## Calculated band gap, electron affinity and ionisation energy for single layers

We calculated band gap, electron affinity and ionisation energy for 8 single layers. The runs used vdW-DF2 in SIESTA 5.4.2. Results are in the table. The crystal structures were relaxed beforehand with PBEsol.

\begin{tabular}{lrrr}
\hline
crystal & band gap (eV) & electron affinity (eV) & ionisation energy (eV) \\
\hline
As2O3 & 4.3 & 2.0 & 6.3 \\
CrBr3 & 1.8 & 4.5 & 6.3 \\
Zr3HfS12 & 1.2 & 5.1 & 6.3 \\
ZrS3 & 1.2 & 5.0 & 6.3 \\
ZrHfS6 & 1.2 & 5.0 & 6.2 \\
HfS3 & 1.2 & 5.0 & 6.2 \\
CrIBr2 & 1.5 & 4.5 & 6.0 \\
CrI3 & 1.3 & 4.4 & 5.7 \\
\hline
\end{tabular}

Mean band gap: 1.2 eV for the 4 crystals that contain sulfur, 2.2 eV for the rest. Sorting by electron affinity roughly reverses the order by band gap. A larger electron affinity mostly means a smaller band gap. CrBr3 and CrI3 go against this. CrBr3 has the larger electron affinity (4.5 eV against 4.4 eV), yet its band gap is larger: 1.8 eV against 1.3 eV.